### Calculated density, formation energy and volume per atom of crystals that contain sulfur

The following table holds results for 8 crystals that contain sulfur, namely their density, formation energy and volume per atom. These were computed with SevenNet-0+D3(BJ) in SevenNet. The mean atomic mass is taken from the formula of each crystal and does not come from the calculations.

| crystal | structure | density (g/cm³) | formation energy (eV/atom) | mean atomic mass (u) | volume per atom (Å³) |
|---|---|---|---|---|---|
| Li4GeS2O2 | Cmcm | 2.63 | -1.541 | 22 | 13.81 |
| HfTiS4 | P2/m | 4.99 | -1.534 | 59 | 19.67 |
| Li4GeS3O | Cmc2_1 | 2.49 | -1.339 | 24 | 15.75 |
| HgSO4 | Pmn2_1 | 6.24 | -1.134 | 49 | 13.15 |
| VCu3S4 | P-43m | 4.11 | -0.602 | 46 | 18.66 |
| Sn2SeS3 | P2_1/m | 4.87 | -0.505 | 69 | 23.44 |
| Zn5Cd2Te6S | R3m | 5.59 | -0.406 | 96 | 28.63 |
| Sb4Se3S3 | Pmn2_1 | 5.49 | -0.337 | 82 | 24.82 |

In this table, a higher mean atomic mass mostly goes along with a higher density. This does not hold for Sn2SeS3 and HgSO4. Although Sn2SeS3 has the higher mean atomic mass of the two (69 u against 49 u), its density is lower, at 4.87 g/cm³ against 6.24 g/cm³. Density depends on the mean atomic mass and the volume per atom, and for Sn2SeS3 the second of these decides the outcome. Each atom occupies 23.44 Å³, compared with 13.15 Å³ in HgSO4, which makes Sn2SeS3 the less dense crystal despite its heavier atoms.